Table of band gaps for crystals that contain caesium

The band gaps given here for 9 crystals that contain caesium are results of PBEsol calculations carried out with the unnamed plane-wave code. Values of the mean atomic mass derive from the formula rather than from the calculations.

\begin{tabular}{lrr}
\hline
crystal & band gap (eV) & mean atomic mass (u) \\
\hline
Cs2InAgI6 (Fm-3m) & 0.000 & 124.99 \\
Cs2CuPBr6 (P4/mmm) & 0.000 & 83.98 \\
Cs2CoSe2 (Ibam) & 0.000 & 96.54 \\
CsInMoS4 (F-43m) & 0.817 & 67.42 \\
Cs2O (R-3m) & 0.929 & 93.94 \\
CsCuMoS4 (F-43m) & 1.506 & 60.09 \\
CsCuH2O2 (C2) & 2.342 & 38.41 \\
Cs2NbW2SbO12 (C2/m) & 2.942 & 57.79 \\
Cs2SnF6 (Fm-3m) & 5.775 & 55.39 \\
\hline
\end{tabular}

The mean atomic mass mostly decreases as the band gap increases. An exception is Cs2O: its band gap is larger than that of Cs2CuPBr6 (0.929 eV against 0.000 eV), yet its mean atomic mass is higher (93.94 u against 83.98 u).